# Table of volume per atom and band gap on the k-point mesh, crystals of four elements

For 8 crystals of four elements, the volume per atom and band gap on the k-point mesh were calculated with PBE+U using VASP. The results are collected in the following table. Gaps under 0.1 eV are given as zero. The mean atomic mass is not a product of the calculations. It is fixed by the chemical formula.

| crystal | structure | mean atomic mass (u) | volume per atom (Å³) | gap on the k-point mesh (eV) |
|---|---|---|---|---|
| EuHgSnSe4 | Ama2 | 112.45 | 30.4 | 1.00 |
| MgMn9Zn2O16 | C2 | 32.34 | 11.4 | 1.33 |
| Fe2NiP2O8 | P2_1/c | 27.72 | 11.8 | 3.71 |
| Rb2NaFe2F7 | I4/mmm | 36.55 | 16.3 | 3.03 |
| SrCr2Ni2O8 | P1 | 33.61 | 12.2 | 0.76 |
| Ba3CoIr2O9 | P6_3/mmc | 66.62 | 13.8 | 0.00 |
| Rb2NiSn2O6 | C222_1 | 51.19 | 19.7 | 1.47 |
| MgFe3O2F6 | P2_1/c | 28.15 | 11.8 | 2.21 |

- A higher mean atomic mass generally goes together with a larger volume per atom in this table.
- MgMn9Zn2O16 and Fe2NiP2O8 run against this tendency. MgMn9Zn2O16 has the higher mean atomic mass of the two (32.34 u against 27.72 u), yet its volume per atom is smaller (11.4 Å³ against 11.8 Å³).
- The volume per atom ranges from 11.4 Å³ for MgMn9Zn2O16 to 30.4 Å³ for EuHgSnSe4.

These results do not indicate whether every crystal listed can be prepared, and some are purely hypothetical.